## Crystals of three elements compared by density and formation energy

With SevenNet-0+D3(BJ) in SevenNet, we calculate the density and formation energy of 9 crystals of three elements and list them below. The formula gives the mean atomic mass directly, independent of the calculations.

| crystal | structure | mean atomic mass (u) | density (g/cm³) | formation energy (eV/atom) |
|---|---|---|---|---|
| MgSiN2 | P3m1 | 20 | 3.064 | -1.03 |
| Al2BP3 | Pm | 26 | 2.560 | -0.34 |
| Sc2GaN3 | Immm | 34 | 5.226 | -1.50 |
| LiAgF2 | R-3m | 38 | 5.256 | -1.95 |
| BaTi2O5 | C2 | 39 | 5.054 | -3.20 |
| Sc2Br3F3 | R3 | 48 | 3.500 | -2.86 |
| BaSrF4 | Imma | 50 | 4.503 | -3.95 |
| GaInAs2 | R3m | 84 | 5.401 | -0.22 |
| Mo4Te3Se5 | Pm | 97 | 7.301 | -0.58 |

Where the density is higher, the mean atomic mass tends to be higher too. The tendency fails for Sc2GaN3 against Sc2Br3F3: the density of Sc2GaN3 is higher (5.226 g/cm³ versus 3.500 g/cm³), and still its mean atomic mass is lower (34 u versus 48 u). Density divides the mean atomic mass by the volume per atom. For Sc2Br3F3 the volume is 22.9 Å³, for Sc2GaN3 it is 10.7 Å³. This larger volume is why Sc2Br3F3 is the less dense of the two, even with its heavier atoms. Compare also LiAgF2 and BaSrF4: the density is 5.256 g/cm³ for LiAgF2 and 4.503 g/cm³ for BaSrF4, so LiAgF2 has the higher density. The mean atomic mass, however, is lower for LiAgF2 (38 u) than for BaSrF4 (50 u). Why is BaSrF4 less dense than LiAgF2 although its atoms are heavier? Density equals mean atomic mass over volume per atom, and the volume per atom of BaSrF4 is 18.5 Å³, against 12.1 Å³ for LiAgF2. That larger volume more than makes up for the heavier atoms. We find the highest density for Mo4Te3Se5, at 7.301 g/cm³, and the lowest density for Al2BP3, at 2.560 g/cm³.